## Crystals of space group Amm2, minimum direct gaps

Calculated minimum direct gaps of 7 crystals of space group Amm2 are given below. Method: r2SCAN. Program: GPAW. The crystal structures were relaxed beforehand with rev-vdW-DF2. The column of mean atomic mass follows directly from each formula.

\begin{tabular}{lrr}
\hline
crystal & minimum direct gap (eV) & mean atomic mass (u) \\
\hline
Pb2SeS & 1.23 & 131 \\
Tl2ICl & 1.92 & 143 \\
In2ICl & 1.50 & 98 \\
MgSn3O4 & 2.51 & 56 \\
MgGe3O4 & 2.20 & 38 \\
WMoO6 & 1.19 & 47 \\
Ge2SeS & 1.11 & 64 \\
\hline
\end{tabular}

Minimum direct gap: maximum 2.51 eV (MgSn3O4), minimum 1.11 eV (Ge2SeS). No clear connection between minimum direct gap and mean atomic mass is apparent here. The mean minimum direct gap is 1.97 eV among the 3 crystals that contain oxygen and 1.44 eV among the others.